Listed below are 14 crystals that contain zirconium together with their elastic constant C12, elastic constant C33, shear modulus and minimum optical phonon frequency. These quantities were computed with PBEsol, and the calculations were run in VASP 6.6.1.

| crystal | structure | C12 (GPa) | C33 (GPa) | shear modulus (GPa) | min. optical phonon at Γ (cm⁻¹) |
|---|---|---|---|---|---|
| ZrSiCN | P4/mmm | 89.2 | 338.17 | 157.06 | -280 |
| Sr2ZrTiO6 | P4/mmm | 127.0 | 340.18 | 103.91 | -252 |
| ZrHfPb2O6 | P4/mmm | 148.4 | 342.70 | 87.46 | -124 |
| ZrHf5 | P-6m2 | 72.3 | 203.30 | 52.59 | 36 |
| ZrSiTe | P4/nmm | 54.1 | 59.22 | 55.40 | 85 |
| SrZrO2 | R3m | 94.5 | 100.01 | 35.19 | 90 |
| ZrTiGe | P4/nmm | 124.0 | 277.79 | 41.19 | 106 |
| Zr3Al3Cu2Pt | P-62m | 83.4 | 218.22 | 76.81 | 119 |
| Zr2PC | P4/mmm | 144.4 | 432.40 | 119.44 | 123 |
| ZrHf2TiN4 | I-4m2 | 116.5 | 608.64 | 172.85 | 129 |
| ZrHfZn | I4mm | 77.3 | 132.74 | 46.66 | 135 |
| LuZrN2 | R-3m | 110.4 | 425.58 | 169.78 | 144 |
| ZrTaSi2 | R-3m | 81.1 | 177.09 | 58.62 | 144 |
| Zr2BC | P4/mmm | 155.1 | 426.15 | 126.08 | 193 |

The elastic constant C33 does not follow the minimum optical phonon frequency in any recognizable way across the crystals listed. By convention, imaginary phonon frequencies are listed in the table as negative numbers. Their presence means that the crystal is unstable in the form considered. These calculations make no statement about whether the crystals can all be obtained, and certain of them are known only as computed structures.